## A table of band gaps for crystals that contain potassium

We calculated the band gaps of 15 crystals that contain potassium with r2SCAN+D3(BJ), using VASP, and collected the results in the table. The mean atomic mass is not a calculated result. It follows directly from the formula.

| crystal | mean atomic mass (u) | band gap (eV) |
|---|---|---|
| K4Ga4Se7S (P3m1) | 63.76 | 0.00 |
| K2S (antifluorite) | 36.75 | 2.82 |
| K2Te (antifluorite) | 68.60 | 2.65 |
| KO3 (I4/mcm) | 21.77 | 0.00 |
| KF (rock salt) | 29.05 | 7.01 |
| K3ZnH5 (I4/mcm) | 20.86 | 4.17 |
| KLaO2 (R-3m) | 52.50 | 4.24 |
| K2Se (antifluorite) | 52.39 | 2.60 |
| CsK3H4 (Pm-3m) | 31.78 | 2.94 |
| KC3 (I4/mcm) | 18.78 | 0.00 |
| K2ZnH2Br2 (P4/mmm) | 43.63 | 1.24 |
| RbKGeF6 (P3m1) | 34.58 | 7.09 |
| KP3 (I4/mcm) | 33.00 | 0.00 |
| CsKGe2Br6 (Pm) | 79.67 | 3.40 |
| K3NaTe2O6 (P-3) | 40.96 | 3.93 |

Not every group series is steady: K2S 2.82 eV, K2Se 2.60 eV, K2Te 2.65 eV. Here the band gap neither rises nor falls all the way. There is no clear tendency between mean atomic mass and band gap among these crystals.